For 7 crystals of three elements, we calculated the product of resistivity and mean free path and density of states near the Fermi level with PBE, using SIESTA 5.4.2. The results are collected in the table below. The crystal structures had been relaxed with PBEsol before these calculations. The mean atomic mass listed alongside is simply derived from each formula.

```
crystal          resistivity × mean free path (×10⁻¹⁶ Ω m²)  mean atomic mass (u)  DOS within 0.2 eV of the Fermi level (states/eV per atom)
WMoC2 (Pmm2)                                         19.759                  76.0                                                       0.19
InAg2Au (P-3m1)                                       9.733                 131.9                                                       0.29
Ag2AuSb (P-3m1)                                      10.307                 133.6                                                       0.32
AlCu2Pt (R-3m)                                        8.856                  87.3                                                       0.39
TiTaAl2 (Pmmm)                                       10.023                  70.7                                                       0.62
AlNiCu2 (R-3m)                                        8.376                  53.2                                                       0.63
TiTaCu2 (Pmmm)                                        6.652                  89.0                                                       0.94
```

On the whole, the density of states near the Fermi level falls as the product of resistivity and mean free path rises. One exception is given by Ag2AuSb and InAg2Au: the product of resistivity and mean free path is larger for Ag2AuSb (10.307 ×10⁻¹⁶ Ω m²) than for InAg2Au (9.733 ×10⁻¹⁶ Ω m²), while the density of states near the Fermi level is higher for Ag2AuSb (0.32 states/eV per atom) than for InAg2Au (0.29 states/eV per atom). Splitting the table, we find a mean product of resistivity and mean free path of 7.961 ×10⁻¹⁶ Ω m² for the 3 crystals that contain copper and of 12.456 ×10⁻¹⁶ Ω m² for all others.